**Computed birefringence and transverse speed of sound across crystals of three elements**

Calculations with r2SCAN in the unnamed code provided the birefringence and transverse speed of sound of 10 crystals of three elements, which are summarized in the table below.

<table>
<tr><th>crystal</th><th>birefringence, extraordinary less ordinary index</th><th>transverse speed of sound (km/s)</th></tr>
<tr><td>HfTiO4 (I4_1md)</td><td>0.156</td><td>3.94</td></tr>
<tr><td>AlGa5N6 (R3)</td><td>0.035</td><td>4.54</td></tr>
<tr><td>Cs3RbH4 (Pm-3m)</td><td>0.000</td><td>1.47</td></tr>
<tr><td>K4I3Cl (Im-3m)</td><td>0.000</td><td>1.56</td></tr>
<tr><td>KTaO3 (cubic perovskite)</td><td>0.000</td><td>4.39</td></tr>
<tr><td>Al3InN4 (P-43m)</td><td>0.000</td><td>4.82</td></tr>
<tr><td>ScGaO3 (R3c)</td><td>−0.048</td><td>4.05</td></tr>
<tr><td>ScInN2 (R-3m)</td><td>−0.072</td><td>4.24</td></tr>
<tr><td>ScGaO3 (R-3c)</td><td>−0.135</td><td>4.03</td></tr>
<tr><td>NaNbO3 (R-3)</td><td>−0.385</td><td>3.20</td></tr>
</table>

In this table, the transverse speed of sound and the birefringence show no clear relation to each other. At the upper end of the birefringence column stands HfTiO4 with 0.156. At the lower end stands NaNbO3 with -0.385.